## Calculation of transverse speed of sound, Poisson's ratio, shear modulus and longitudinal speed of sound for crystals of space group P4/nmm that contain oxygen

This table contains 8 crystals of space group P4/nmm that contain oxygen. Their transverse speed of sound, Poisson's ratio, shear modulus and longitudinal speed of sound were computed in UPET with PET-OMat-S.

| crystal | transverse speed of sound (km/s) | Poisson's ratio | shear modulus (GPa) | longitudinal speed of sound (km/s) |
|---|---|---|---|---|
| MgZnO2 | 4.056 | 0.27 | 83.6 | 7.254 |
| MoO3 | 3.867 | 0.21 | 61.2 | 6.360 |
| WPO5 | 3.768 | 0.29 | 82.1 | 6.923 |
| HfWO4 | 3.458 | 0.28 | 130.5 | 6.228 |
| YClO | 2.573 | 0.32 | 30.0 | 4.963 |
| LaClO | 2.443 | 0.30 | 31.7 | 4.550 |
| LaMnBiO | 2.377 | 0.14 | 41.0 | 3.685 |
| LaFeBiO | 1.593 | 0.38 | 20.9 | 3.594 |

A tendency is seen for the transverse speed of sound to rise with the longitudinal speed of sound: a higher longitudinal speed of sound mostly goes with a higher transverse speed of sound. An exception is found in WPO5 and MoO3: the longitudinal speed of sound of WPO5 is higher (6.923 km/s against 6.360 km/s), yet its transverse speed of sound is lower (3.768 km/s against 3.867 km/s). Of all entries, MgZnO2 has the highest longitudinal speed of sound, at 7.254 km/s, while LaFeBiO has the lowest, at 3.594 km/s.